**Minimum direct gaps for a set of crystals that contain lanthanum**

Calculations with rev-vdW-DF2 in Quantum ESPRESSO have given us the minimum direct gaps of 9 crystals that contain lanthanum, which are set out in the table below. We list the mean atomic mass only for reference, since it follows from the chemical formula and not from the calculations.

```
crystal	structure	mean atomic mass (u)	minimum direct gap (eV)
La2GeI2	R-3m	120.85	0.36
LaGe2SbTe5	P3m1	115.99	0.66
La2Te2S	R-3m	113.02	1.06
La2GeBr2	R-3m	102.05	0.44
LaTeCl	P6_3mc	100.65	2.32
LaTaPb2O6	Pmm2	83.03	1.99
LaNbPb2O6	Pmm2	74.22	1.99
LaAgNCl	R3m	74.06	2.27
NaLaTi2O6	I-42m	35.36	2.10
```

Among these crystals, LaTeCl has the largest minimum direct gap, at 2.32 eV, while La2GeI2 has the smallest, at 0.36 eV. On the whole, crystals with a larger minimum direct gap tend to have a lower mean atomic mass, although the trend is not without exceptions. This tendency does not hold everywhere. LaTeCl has a larger minimum direct gap than LaNbPb2O6 (2.32 eV against 1.99 eV), yet its mean atomic mass of 100.65 u is higher than the 74.22 u of LaNbPb2O6.